### The maximum instantaneous d-shell moment, maximum lasting d-shell moment, Sommerfeld coefficient and quasiparticle mass enhancement of crystals of space group Cmmm

None of the numbers in this table were measured. They are the maximum instantaneous d-shell moment, maximum lasting d-shell moment, Sommerfeld coefficient and quasiparticle mass enhancement of 11 crystals of space group Cmmm, computed with PBEsol+DMFT in w2dynamics. The atomic positions and cell shapes come from an earlier relaxation with PBEsol, a different method from the one used for the values themselves. The calculations assume a paramagnet at 600 K.

```
crystal      max. instantaneous moment of a d shell (μB)  max. lasting moment of a d shell (μB)  Sommerfeld coefficient γ (mJ/(K²·mol of atoms))  mass enhancement
Al3Pd5                                              0.69                                   0.01                                              0.8              1.02
BaCu3O4                                             0.91                                   0.44                                              2.8              3.01
Zn2CdCo6Si3                                         1.32                                   0.16                                              1.9              1.42
CdCo6Hg2Si3                                         1.34                                   0.19                                              2.0              1.49
CdCo6Cu2Si3                                         1.35                                   0.21                                              2.2              1.48
NbSi3O8                                             1.47                                   0.21                                              0.3              1.21
TiVO4                                               1.54                                   0.89                                              9.8              3.11
MnCr5                                               1.98                                   0.35                                              2.6              1.31
Cr5Co                                               2.06                                   0.85                                              9.1              2.02
Cr5Ni                                               2.08                                   0.57                                              3.4              1.42
CrNi5                                               2.58                                   1.64                                              7.4              2.19
```

Of all the crystals in the table, CrNi5 has the largest maximum instantaneous d-shell moment, at 2.58 μB, and Al3Pd5 has the smallest, at 0.69 μB. As a rule of thumb, the maximum instantaneous d-shell moment follows the maximum lasting d-shell moment here. A crystal whose maximum lasting d-shell moment is larger mostly has a maximum instantaneous d-shell moment that is larger. Compare BaCu3O4 and CdCo6Cu2Si3: the maximum lasting d-shell moment is larger for BaCu3O4 (0.44 μB, against 0.21 μB), while the maximum instantaneous d-shell moment is smaller (0.91 μB, against 1.35 μB). Of the crystals in the table, 4 contain chromium. Their mean maximum instantaneous d-shell moment is 2.17 μB, against 1.23 μB for the others.